Crystals that contain sulfur: calculated density, band gap and volume per atom

Listed below are 11 crystals that contain sulfur with their density, band gap and volume per atom, all calculated with r2SCAN in the unnamed plane-wave code.

| crystal | structure | density (g/cm³) | band gap (eV) | volume per atom (Å³) |
|---|---|---|---|---|
| WS2 | cubic Laves | 9.37 | 0.0 | 14.7 |
| WS2 | P4_2/nmc | 7.87 | 0.0 | 17.4 |
| ZrS | rock salt | 5.74 | 0.0 | 17.8 |
| RuSbS3 | cubic perovskite | 5.39 | 0.0 | 19.7 |
| ZnS | P6_3/mmc | 4.08 | 1.9 | 19.9 |
| WS2 | Pn-3m | 6.10 | 0.0 | 22.5 |
| Sn2S3 | P-3m1 | 4.62 | 0.0 | 24.0 |
| Pb5Bi2Te2S6 | P-3m1 | 7.42 | 1.0 | 28.4 |
| BaS | WC type | 4.28 | 2.4 | 32.8 |
| Ba2TeS | P4/mmm | 4.63 | 2.1 | 39.0 |
| BaS | P6_3/mmc | 3.51 | 2.9 | 40.0 |

Sorting by band gap shows a tendency: the larger the band gap, the lower the density, with some departures. Consider Pb5Bi2Te2S6 and Sn2S3. Although the band gap of Pb5Bi2Te2S6 is larger (1.0 eV against 0.0 eV), its density is higher: 7.42 g/cm³ against 4.62 g/cm³. Values of density range from 3.51 g/cm³ for BaS (P6_3/mmc) up to 9.37 g/cm³ for WS2 (cubic Laves). Splitting the table, the 3 crystals that contain tungsten average 7.78 g/cm³ in density, while the others average 4.96 g/cm³.